**The work function and surface energy of films that contain zinc**

The table below lists the calculated work function and surface energy of 15 films that contain zinc, obtained with PBE in GPAW 26.7.0.

\begin{tabular}{lrrrr}
\hline
crystal & crystal structure & film & work function (eV) & surface energy (J/m²) \\
\hline
Zn3Ge(100) & I4/mmm & 8.1 Å & 4.19 & 0.529 \\
Mg2Zn(10-10) & P-62m & 9.3 Å & 3.59 & 0.678 \\
SrZnAlSi2(11-20) & P3m1 & 6.2 Å & 3.45 & 0.741 \\
MgZn(100) & Pmmn & 4.7 Å & 3.68 & 0.745 \\
SrHfZn2(110) & P4/mmm & 9.8 Å & 2.79 & 0.745 \\
ZnAl3(111) & Cu3Au type & 11.6 Å & 4.06 & 0.753 \\
CaZnCd(010) & Ima2 & 8.0 Å & 2.94 & 0.789 \\
Zn3Ag(11-20) & P-6m2 & 8.6 Å & 4.22 & 0.792 \\
Zn2Al5(100) & C2/m & 4.7 Å & 4.10 & 0.804 \\
YZn4Au(11-20) & P6/mmm & 8.8 Å & 3.93 & 0.983 \\
ZnCu(110) & CsCl type & 12.5 Å & 4.61 & 1.112 \\
ZnCo(10-10) & NiAs type & 6.8 Å & 4.48 & 1.169 \\
ZnPt(110) & P4/mmm & 18.3 Å & 4.67 & 1.538 \\
ZnFeCo2(110) & P4/mmm & 6.1 Å & 4.81 & 2.000 \\
MgZnO2(010) & Cmmm & 7.9 Å & 5.05 & 3.022 \\
\hline
\end{tabular}

Of all entries, MgZnO2(010) shows the largest work function, 5.05 eV, and SrHfZn2(110) the smallest, 2.79 eV. The surface energy and the work function tend to rise together, with a higher surface energy generally accompanied by a larger work function. CaZnCd(010) does not fit this tendency: its surface energy is higher than that of Zn3Ge(100) (0.789 J/m² against 0.529 J/m²), yet its work function is smaller (2.94 eV against 4.19 eV). Although CaZnCd(010) and Zn2Al5(100) are almost identical in surface energy (0.789 J/m² versus 0.804 J/m²), they differ noticeably in work function (2.94 eV versus 4.10 eV).